### Volume per atom, density and maximum zone-centre phonon frequency without LO shift across crystals of two elements

Here are the volume per atom, density and maximum zone-centre phonon frequency without LO shift of 16 crystals of two elements, as obtained from LDA calculations with GPAW. The mean atomic mass is not a calculated result. It follows directly from the chemical formula.

```json
[
  {"crystal": "ZrGa3 (Cu3Au type)", "mean atomic mass (u)": 75, "volume per atom (Å³)": 16.3, "density (g/cm³)": 7.65, "max. phonon at Γ, no LO shift (cm⁻¹)": 235},
  {"crystal": "MgAg (CsCl type)", "mean atomic mass (u)": 66, "volume per atom (Å³)": 16.9, "density (g/cm³)": 6.48, "max. phonon at Γ, no LO shift (cm⁻¹)": 216},
  {"crystal": "LiIn3 (Cu3Au type)", "mean atomic mass (u)": 88, "volume per atom (Å³)": 21.3, "density (g/cm³)": 6.85, "max. phonon at Γ, no LO shift (cm⁻¹)": 230},
  {"crystal": "SiO2 (I-42d)", "mean atomic mass (u)": 20, "volume per atom (Å³)": 14.7, "density (g/cm³)": 2.27, "max. phonon at Γ, no LO shift (cm⁻¹)": 1112},
  {"crystal": "HfO2 (P4_2/nmc)", "mean atomic mass (u)": 70, "volume per atom (Å³)": 10.6, "density (g/cm³)": 11.01, "max. phonon at Γ, no LO shift (cm⁻¹)": 683},
  {"crystal": "Ag3Bi (Cu3Au type)", "mean atomic mass (u)": 133, "volume per atom (Å³)": 18.9, "density (g/cm³)": 11.68, "max. phonon at Γ, no LO shift (cm⁻¹)": 132},
  {"crystal": "RuW (P4/mmm)", "mean atomic mass (u)": 142, "volume per atom (Å³)": 14.2, "density (g/cm³)": 16.63, "max. phonon at Γ, no LO shift (cm⁻¹)": 214},
  {"crystal": "AlAg3 (Fm-3m)", "mean atomic mass (u)": 88, "volume per atom (Å³)": 15.7, "density (g/cm³)": 9.25, "max. phonon at Γ, no LO shift (cm⁻¹)": 205},
  {"crystal": "PtGe2 (fluorite)", "mean atomic mass (u)": 113, "volume per atom (Å³)": 17.6, "density (g/cm³)": 10.72, "max. phonon at Γ, no LO shift (cm⁻¹)": 175},
  {"crystal": "ZnS (P6_3mc)", "mean atomic mass (u)": 49, "volume per atom (Å³)": 18.4, "density (g/cm³)": 4.39, "max. phonon at Γ, no LO shift (cm⁻¹)": 350},
  {"crystal": "Al2Pt (antifluorite)", "mean atomic mass (u)": 83, "volume per atom (Å³)": 16.8, "density (g/cm³)": 8.23, "max. phonon at Γ, no LO shift (cm⁻¹)": 302},
  {"crystal": "TiCu (P4/nmm)", "mean atomic mass (u)": 56, "volume per atom (Å³)": 13.4, "density (g/cm³)": 6.92, "max. phonon at Γ, no LO shift (cm⁻¹)": 317},
  {"crystal": "TaRu (CsCl type)", "mean atomic mass (u)": 141, "volume per atom (Å³)": 15.1, "density (g/cm³)": 15.47, "max. phonon at Γ, no LO shift (cm⁻¹)": 142},
  {"crystal": "V3Rh (Pm-3n)", "mean atomic mass (u)": 64, "volume per atom (Å³)": 12.8, "density (g/cm³)": 8.28, "max. phonon at Γ, no LO shift (cm⁻¹)": 320},
  {"crystal": "WAs (I4_1md)", "mean atomic mass (u)": 129, "volume per atom (Å³)": 15.7, "density (g/cm³)": 13.68, "max. phonon at Γ, no LO shift (cm⁻¹)": 284},
  {"crystal": "TlI (CsCl type)", "mean atomic mass (u)": 166, "volume per atom (Å³)": 33.4, "density (g/cm³)": 8.23, "max. phonon at Γ, no LO shift (cm⁻¹)": 37}
]
```

The maximum zone-centre phonon frequency without LO shift and the mean atomic mass tend to move in opposite directions in this table. Compare HfO2 with TiCu: at 683 cm⁻¹ against 317 cm⁻¹, the maximum zone-centre phonon frequency without LO shift of HfO2 is higher, while its mean atomic mass of 70 u is higher than the 56 u of TiCu. The same happens with Al2Pt and MgAg. Although Al2Pt has the higher maximum zone-centre phonon frequency without LO shift, 302 cm⁻¹ against 216 cm⁻¹, its mean atomic mass of 83 u is higher than that of MgAg, which is 66 u. MgAg and RuW have nearly the same maximum zone-centre phonon frequency without LO shift (216 cm⁻¹ and 214 cm⁻¹), but clearly different mean atomic masses: 66 u and 142 u.